## Crystals of two elements: degree of spin polarisation near the Fermi level, net spin moment per atom and Fermi velocity

Below are 7 crystals of two elements with their degree of spin polarisation near the Fermi level, net spin moment per atom and Fermi velocity. The values come from v2-sregTM calculations in VASP 6.6.1. Before these calculations, the structures were relaxed with PBEsol. The mean atomic mass is fixed by the formula and is not an output of the calculations.

```
crystal,structure,degree of spin polarisation (%),net moment per atom (μB),mean atomic mass (u),mean Fermi velocity (×10⁵ m/s)
FeCo3,Cu3Au type,60.2,1.892,58,4.043
VPd3,I4/mmm,28.7,0.150,93,3.229
NiAg,P4/mmm,63.5,0.173,83,3.181
MnNi,CsCl type,62.6,2.226,57,3.118
FeSe,NiAs type,37.2,1.022,67,2.973
AlCo3,Cu3Au type,73.9,1.017,51,2.734
TiCo3,Cu3Au type,84.7,0.699,56,2.705
```

On the whole, the mean atomic mass is lower where the degree of spin polarisation near the Fermi level is higher. Compare NiAg with FeCo3: the degree of spin polarisation near the Fermi level is 63.5 % and 60.2 % respectively, so NiAg has the higher degree of spin polarisation near the Fermi level, yet its mean atomic mass is higher (83 u against 58 u). Of all the entries, TiCo3 has the highest degree of spin polarisation near the Fermi level, at 84.7 %. The lowest is that of VPd3, at 28.7 %.